### Calculated net spin moment per atom, density of states near the Fermi level and degree of spin polarisation near the Fermi level of crystals that contain platinum

For 9 crystals that contain platinum, we calculated the net spin moment per atom, density of states near the Fermi level and degree of spin polarisation near the Fermi level with LDA, using SIESTA. The results are collected in the table below. The geometries used here come from an earlier relaxation with rev-vdW-DF2.

| crystal | structure | net moment per atom (μB) | DOS within 0.2 eV of the Fermi level (states/eV per atom) | degree of spin polarisation (%) |
|---|---|---|---|---|
| CrPtTe4 | P2/m | 0.455 | 0.4 | 18.7 |
| CrPtSe4 | P2/m | 0.425 | 0.4 | 32.4 |
| CrPtSe4 | P-3m1 | 0.398 | 0.4 | 59.6 |
| CrPtS4 | P2/m | 0.396 | 0.4 | 42.7 |
| VPtSe4 | P-3m1 | 0.203 | 0.5 | 76.7 |
| VPtSe3S | P3m1 | 0.202 | 0.5 | 77.0 |
| PtReSe4 | P3m1 | 0.138 | 0.6 | 61.4 |
| VPtSnSe6 | P3m1 | 0.138 | 0.4 | 71.7 |
| VPt2Se3S3 | P3m1 | 0.126 | 0.3 | 73.8 |

As a rule, the degree of spin polarisation near the Fermi level tends to be lower where the net spin moment per atom is larger. Against the tendency, the degree of spin polarisation near the Fermi level of VPtSe4 is higher than that of PtReSe4 (76.7 % against 61.4 %), even though VPtSe4 has the larger net spin moment per atom (0.203 μB against 0.138 μB). The series CrPtS4 0.396 μB, CrPtSe4 (P2/m) 0.425 μB, CrPtTe4 0.455 μB replaces one element by the next heavier member of its group, and the net spin moment per atom grows each time.